**The band gaps of crystals that contain oxygen**

We computed the band gaps of 11 crystals that contain oxygen at the AM05 level in ABINIT, and the table gathers the values. Structural relaxation was carried out separately, with r2SCAN, ahead of these calculations. The mean atomic mass in the table is not a calculated quantity. It follows directly from the chemical formula.

```
crystal    structure  mean atomic mass (u)  band gap (eV)
HfTiPb3O7       I4mm                 80.00           1.45
HfO2        P4_2/nmc                 70.16           4.64
Ta2O5           Pbam                 63.13           3.03
Lu2NbAlO7         Cm                 52.89           4.06
Sr2HfTiO6       Amm2                 49.76           2.74
Nb3WO8          Cmmm                 49.21           0.00
SrRuO3        I4/mcm                 47.34           0.00
Sr2TiRuO6       I4/m                 42.02           0.00
Sc2InCuO4      P-6m2                 41.53           0.00
Nb3VO8          Cmmm                 38.14           0.00
Nb2MoO8         Cmm2                 37.25           1.31
```

Averaged over the 3 crystals that contain hafnium, the band gap is 2.94 eV. For the remaining crystals it is 1.05 eV. Broadly, where the band gap is larger, the mean atomic mass is higher too. The trend does not hold for Lu2NbAlO7 and HfTiPb3O7. Although the band gap of Lu2NbAlO7 is larger (4.06 eV versus 1.45 eV), its mean atomic mass (52.89 u) is lower than that of HfTiPb3O7 (80.00 u).